# Crystals that contain aluminium compared by effective electron mass and band gap

In this section we look at 13 crystals that contain aluminium, whose effective electron mass and band gap were calculated with vdW-DF-cx in SIESTA and are given in the table below. All crystal structures had first been relaxed with r2SCAN, and the calculations were then carried out on those structures. We should add that the mean atomic mass does not come from the calculations, since it is fixed by the chemical formula alone.

| crystal | structure | electron mass (mₑ) | mean atomic mass (u) | band gap (eV) |
|---|---|---|---|---|
| Al3BP2N2 | P-4m2 | 0.4 | 22.71 | 0.336 |
| AlCl3 | ReO3 type | 0.2 | 33.33 | 0.543 |
| Al3SbAs2 | P3m1 | 0.3 | 58.76 | 0.630 |
| AlIn2As2P | Cm | 0.1 | 72.91 | 0.691 |
| Al2Cl5F | I4/mmm | 0.2 | 31.28 | 0.722 |
| Sc3AlIn2N6 | Cm | 0.5 | 39.63 | 1.394 |
| Al2Cl3F3 | Fmmm | 0.4 | 27.16 | 2.107 |
| LaYAl2O6 | P4/mmm | 0.5 | 37.78 | 3.125 |
| LaAlO3 | Imma | 0.6 | 42.78 | 3.675 |
| LaYAl2O6 | Imm2 | 0.8 | 37.78 | 4.068 |
| Al2ClF5 | I4/mmm | 0.5 | 23.05 | 4.511 |
| YAl3O6 | C2/m | 0.4 | 26.58 | 4.615 |
| AlF3 | ReO3 type | 0.6 | 20.99 | 7.756 |

In most cases, a crystal with a larger effective electron mass also has a larger band gap, though this should be read as a tendency rather than a strict rule. Al3BP2N2 is one case that doesn't fit. Its effective electron mass of 0.4 mₑ is larger than the 0.2 mₑ of Al2Cl5F. Its band gap of 0.336 eV is smaller than the 0.722 eV of Al2Cl5F.